## Point defects in crystals that contain germanium: maximum atomic spin moment and gap between filled and empty levels

The table lists the maximum atomic spin moment and gap between filled and empty levels of 17 point defects in crystals that contain germanium, calculated with PBEsol in CP2K.

```
crystal	crystal structure	defect	max. spin moment of an atom (μB)	gap between filled and empty levels (eV)
Si3Ge5	R3m	Si vacancy (site 2 of 3), cell of 31 atoms	0.00	0.00
Ge7Sn	P3m1	Ge vacancy (site 6 of 7), cell of 31 atoms	0.00	0.00
GeO2	rutile	12.5% Fe	1.68	0.52
ScNbGe2O8	I-4	Ge vacancy (site 1 of 2), cell of 23 atoms	0.71	0.14
HfGeO4	I4_1/a	Ga-doped, cell of 24 atoms	0.12	0.00
GeSnO4	P-42_1m	25% V	1.11	0.63
Hf2SiGeO8	I-4	F interstitial, cell of 25 atoms	0.40	0.41
ZrSiGeSnO8	Pm	12.5% N	0.96	0.77
SiGeSn2O8	C2	Sb-doped, cell of 24 atoms	0.36	0.26
Ge3N4	I-43d	C-doped, cell of 28 atoms	0.73	0.86
Zr3GeO8	Cmmm	N-doped, cell of 24 atoms	0.90	0.78
GeC3O8	C2	Sb-doped, cell of 24 atoms	0.37	0.36
Zr3SiGe2N8	Imm2	Nb-doped, cell of 28 atoms	0.48	0.00
Si3Ge3N8	P-6	S-doped, cell of 28 atoms	0.31	0.00
Hf5GeN8	Pm	6.25% C	0.92	1.08
Ba4GeBr4	P-43m	25% S	0.81	0.00
MgTiGeO5	Amm2	Ag-doped, cell of 48 atoms	0.43	0.67
```

Where the maximum atomic spin moment is larger, the gap between filled and empty levels is usually larger too. Compare Ba4GeBr4 with 25% S and Sb-doped GeC3O8: the maximum atomic spin moment of Ba4GeBr4 with 25% S is larger (0.81 μB against 0.37 μB), but its gap between filled and empty levels is smaller (0.00 eV against 0.36 eV).